**Shear modulus and density of crystals of space group Cm**

This table holds the shear modulus and density that I calculated for 8 crystals of space group Cm. The calculations were done with GFN1-xTB in tblite.

| crystal | shear modulus (GPa) | density (g/cm³) |
|---|---|---|
| Al2AsP | 33.1 | 3.092 |
| Al3Ga2As2P3 | 35.0 | 3.490 |
| AlInP2 | 30.4 | 3.563 |
| Al2Ga3As3P2 | 33.0 | 4.039 |
| Al2In3AsP4 | 27.6 | 4.128 |
| Ga2AsP | 33.0 | 4.395 |
| AlGa5As6 | 29.2 | 4.827 |
| In2AsP | 18.9 | 5.111 |

- Crystals with a higher density mostly have a lower shear modulus.
- This does not hold for Ga2AsP and AlInP2. Although Ga2AsP has the higher density (4.395 g/cm³ against 3.563 g/cm³), its shear modulus of 33.0 GPa is higher than that of AlInP2, 30.4 GPa.
- The series Al2AsP 33.1 GPa, Ga2AsP 33.0 GPa, In2AsP 18.9 GPa shows the shear modulus falling at each step down the group.